The bulk modulus and volume per atom given here for 17 crystals of space group Amm2 that contain nickel are computed values. They come from MACE-MPA-0 calculations carried out with MACE.

| crystal | bulk modulus (GPa) | volume per atom (Å³) |
|---|---|---|
| In2Ni2CuAg | 84.2 | 18.0 |
| La2Al4Ni3Ag3 | 86.7 | 18.3 |
| Ni2Cu3AgSn2 | 109.7 | 14.7 |
| Ti5NiPb2B | 112.8 | 16.7 |
| Y2Fe5Ni5 | 121.0 | 14.3 |
| Ni3Cu3Sn2 | 130.8 | 13.6 |
| Ni2Pd4Sn3 | 133.9 | 16.4 |
| Ni2Pd4Ge3 | 141.6 | 14.3 |
| Ti3NiPd2Ge3 | 145.9 | 15.2 |
| Al3NiCuRu | 146.2 | 13.3 |
| Ti5NiSi2B | 150.2 | 13.8 |
| Ni3PdSi4 | 166.3 | 12.2 |
| Ni2Pt4Si3 | 172.5 | 14.0 |
| Al3CoNi4Si2 | 181.6 | 11.5 |
| Fe4CoNi | 194.7 | 11.8 |
| Ni2PtRu3Si3 | 220.4 | 12.6 |
| Fe3Ni2IrB6 | 257.0 | 8.3 |

The volume per atom of La2Al4Ni3Ag3 is the largest in this set, at 18.3 Å³. At the other end, Fe3Ni2IrB6 has a volume per atom of 8.3 Å³. In this table, the volume per atom mostly falls as the bulk modulus rises. A few crystals may depart from this. Ti3NiPd2Ge3 and Ni3Cu3Sn2 run against this trend. Ti3NiPd2Ge3 has the higher bulk modulus (145.9 GPa against 130.8 GPa). Yet its volume per atom is larger, at 15.2 Å³ against 13.6 Å³. The 3 crystals that contain silver have a mean volume per atom of 17.0 Å³. For the others, the mean is 13.4 Å³.